**Crystals of space group P4/mmm that contain oxygen: band gaps**

What follows are the calculated band gaps of 10 crystals of space group P4/mmm that contain oxygen. The method was WC, and the program was SIESTA. The geometries used here were relaxed in advance with r2SCAN. The mean atomic mass needs no simulation. Each formula determines it.

```
crystal    band gap (eV)  mean atomic mass (u)
BaSrHf2O6          3.547                 67.79
BaSrZr2O6          3.104                 50.34
LaYSc2O6           2.547                 41.37
Ba2ScTaO6          0.995                 59.66
Sr2TaAlO6          0.971                 47.92
CrWO6              0.000                 41.48
KYNb2O6            0.000                 40.98
ZnAl2GeO6          0.000                 28.80
ZnGa2GeO6          0.000                 37.34
ZnIn2GeO6          0.000                 46.36
```

Split the table in two. The 3 crystals that contain barium average 2.549 eV in band gap, and the remaining ones average 0.503 eV. Look down the table, and a pattern appears. A larger band gap generally goes with a higher mean atomic mass. LaYSc2O6 and Sr2TaAlO6 go against this tendency. LaYSc2O6 has the larger band gap, 2.547 eV against 0.971 eV. Yet its mean atomic mass is lower, 41.37 u against 47.92 u. Whether all of these crystals can be made is a question these calculations leave open. Some exist only on paper.